# Point defects in crystals that contain yttrium compared by gap between filled and empty levels and maximum atomic spin moment

This table brings together 9 point defects in crystals that contain yttrium and their gap between filled and empty levels and maximum atomic spin moment. The numbers come from PBE calculations run in SIESTA 5.4.2.

```
crystal    crystal structure                                      defect  gap between filled and empty levels (eV)  max. spin moment of an atom (μB)
LaYAlGaO6                 R3                  Cd-doped, cell of 40 atoms                                      0.00                              0.08
Y2Si3N4O3            P-42_1m                   B-doped, cell of 48 atoms                                      0.15                              0.17
La5YO9                  P3m1  La vacancy (site 5 of 5), cell of 44 atoms                                      0.00                              0.22
YSc2Al3N6                 Cm  Al vacancy (6-fold site), cell of 23 atoms                                      0.24                              0.40
YNbO4                   C2/c                                     6.25% N                                      0.59                              0.59
YScTa2O8                  P2                   P-doped, cell of 24 atoms                                      0.34                              0.62
La2YAlO6                 R-3                                     8.33% N                                      0.52                              0.65
La3YO6                    Cm                                     8.33% N                                      0.25                              0.70
NaYF4                   R-3m                                     6.25% O                                      1.01                              0.79
```

A larger gap between filled and empty levels mostly goes with a larger maximum atomic spin moment here, although the trend is not strict. Not every crystal fits, though. YNbO4 with 6.25% N has a larger gap between filled and empty levels than La3YO6 with 8.33% N (0.59 eV against 0.25 eV), yet a smaller maximum atomic spin moment (0.59 μB against 0.70 μB). The mean gap between filled and empty levels is 0.19 eV among the 4 crystals that contain lanthanum, compared with 0.47 eV among the rest.